## Crystals that contain zirconium: formation energy, mean nearest-neighbour distance and density

Listed here are 9 crystals that contain zirconium with their formation energy, mean nearest-neighbour distance and density, calculated at the PBE+D3(BJ) level using GPAW. Unlike the other columns, the mean atomic mass was not calculated but derived from the formula of each crystal.

\begin{tabular}{lrrrr}
\hline
crystal & mean atomic mass (u) & formation energy (eV/atom) & mean nearest-neighbour distance (Å) & density (g/cm³) \\
\hline
ZrHf3Te4Se2S2 (Cm) & 113.3 & -1.163 & 2.6709 & 7.206 \\
ZrHf2Se6 (C2/m) & 102.4 & -1.341 & 2.6693 & 7.013 \\
ZrTeSe (P6\_3mc) & 99.3 & -0.995 & 2.7589 & 6.165 \\
ZrSnTe2Se2 (P2/m) & 103.8 & -0.629 & 2.7868 & 6.064 \\
Zr3V2Se8S2 (P3m1) & 71.4 & -1.091 & 2.5742 & 5.519 \\
Zr4Se5S3 (P3m1) & 71.3 & -1.313 & 2.6443 & 5.140 \\
ZrSn2Se2S4 (P3m1) & 68.3 & -0.842 & 2.6037 & 4.918 \\
Mg2ZrGeO6 (Pmm2) & 30.8 & -2.369 & 1.9064 & 3.983 \\
Zr3VS8 (P2/m) & 48.4 & -1.455 & 2.4868 & 3.952 \\
\hline
\end{tabular}

Of the crystals in the table, ZrSnTe2Se2 has the largest mean nearest-neighbour distance (2.7868 Å) and Mg2ZrGeO6 the smallest (1.9064 Å). The table shows a general trend of larger mean nearest-neighbour distances in crystals with higher mean atomic masses. ZrHf3Te4Se2S2 does not fit this tendency: its mean atomic mass is higher than that of ZrTeSe (113.3 u against 99.3 u), yet its mean nearest-neighbour distance is smaller (2.6709 Å against 2.7589 Å).